Calculations with rev-vdW-DF2 in VASP gave the densities of 19 crystals of three elements, which the table reports. The mean atomic mass follows from the chemical formula and is not a result of the calculations.

| crystal | density (g/cm³) | mean atomic mass (u) |
|---|---|---|
| Ca2MgS3 (Immm) | 2.63 | 33.4 |
| Hf2PtS6 (C2/m) | 6.56 | 82.7 |
| GaB2N3 (Cmcm) | 3.69 | 22.2 |
| Bi5SbTe9 (Cm) | 7.40 | 154.3 |
| NiSnI6 (R3) | 5.52 | 117.4 |
| TiTeSe2 (Pm) | 6.02 | 83.4 |
| In4GeC2 (R3m) | 6.33 | 79.4 |
| Zr2Se3S (P-3m1) | 5.09 | 75.2 |
| Sn2H2O3 (R-3) | 5.12 | 41.1 |
| PtSbTe3 (R-3m) | 8.48 | 139.9 |
| Sn3Se2S4 (P3m1) | 4.92 | 71.4 |
| LaYO3 (P3m1) | 6.14 | 55.2 |
| LiInO (Pma2) | 4.82 | 45.9 |
| VWS4 (Cm) | 5.81 | 60.5 |
| Ni5AuSn6 (R-3) | 9.18 | 100.2 |
| Al2SbF (P-6m2) | 4.09 | 48.7 |
| GeSn2C (P3m1) | 6.38 | 80.5 |
| Sn2Se3S (P2/m) | 5.51 | 84.4 |
| WMoTe4 (Pmmn) | 8.60 | 131.7 |

Ni5AuSn6 shows the highest density in the table, 9.18 g/cm³. The lowest density, 2.63 g/cm³, belongs to Ca2MgS3. Crystals with a higher density tend to have a higher mean atomic mass. GeSn2C and NiSnI6 depart from this tendency. The density of GeSn2C is higher (6.38 g/cm³ against 5.52 g/cm³), but its mean atomic mass is lower (80.5 u against 117.4 u). The comparison of NiSnI6 and GeSn2C is decided by volume per atom. The atoms of NiSnI6 take up 35.3 Å³ each, those of GeSn2C 21.0 Å³. Dividing the mean atomic mass by these volumes gives NiSnI6 the lower density, although its atoms are heavier. The 4 crystals that contain tellurium have a mean density of 7.62 g/cm³, the others a mean of 5.45 g/cm³.